For 12 crystals that contain silicon, the mean nearest-neighbour distance and minimum optical phonon frequency were calculated with PET-OMAD-S, using UPET 0.3.1, and are summarised in the table.

```
crystal                    mean nearest-neighbour distance (Å)  min. optical phonon at Γ (cm⁻¹)
IrSi2 (fluorite)                                         2.456                              266
LiInSi (half-Heusler)                                    2.687                              243
SiPbO3 (cubic perovskite)                                2.007                              134
TaWSi2Ge2 (Cm)                                           2.643                              132
CdSiN2 (R3m)                                             1.832                              116
ZrHfSi2O8 (C222)                                         1.830                              103
Si2Ge3C (P3m1)                                           2.157                               75
HfSi2Ge2C (Cm)                                           2.096                               53
Si5Ge6Pb (Pmm2)                                          2.421                               35
La4LuSc3Si4 (C2/m)                                       2.955                              −49
Si2GeSnO8 (P3)                                           1.656                              −69
Hf2TiMoSi4 (Pmmm)                                        2.571                              −76
```

Of the crystals listed, IrSi2 has the highest minimum optical phonon frequency, at 266 cm⁻¹, and Hf2TiMoSi4 the lowest, at −76 cm⁻¹. The mean nearest-neighbour distance and the minimum optical phonon frequency do not appear to be related in any clear way here. For IrSi2 (2.456 Å) and Si5Ge6Pb (2.421 Å), the mean nearest-neighbour distance is nearly the same, whereas the minimum optical phonon frequency is 266 cm⁻¹ for the former and 35 cm⁻¹ for the latter. In the table of phonon frequencies, negative values are used to denote imaginary frequencies. Where these appear, the structure is not stable in this form.